### Table: mean nearest-neighbour distance and formation energy of crystals of four elements

We look at 7 crystals of four elements. Their mean nearest-neighbour distance and formation energy were calculated with PBE. The code was Quantum ESPRESSO. These calculations do not show whether all of these crystals can be made. Some exist only on paper.

| crystal | structure | mean nearest-neighbour distance (Å) | formation energy (eV/atom) |
|---|---|---|---|
| Cs2AuPtH6 | Fm-3m | 2.08 | -0.182 |
| K4Ag2AsP | C2/m | 2.95 | -0.386 |
| RbSnIBr2 | P4/mmm | 3.21 | -1.189 |
| BaCu2PbO4 | Amm2 | 2.08 | -1.192 |
| LaFeBi2O6 | R3 | 2.17 | -1.661 |
| NaLaRu2O6 | I-42m | 2.09 | -1.662 |
| RbKNb2O6 | Pma2 | 2.08 | -2.516 |

In this table, mean nearest-neighbour distance and formation energy show no clear relation. Cs2AuPtH6 and NaLaRu2O6 have nearly the same mean nearest-neighbour distance: 2.08 Å and 2.09 Å. Their formation energy differs clearly: -0.182 eV/atom against -1.662 eV/atom.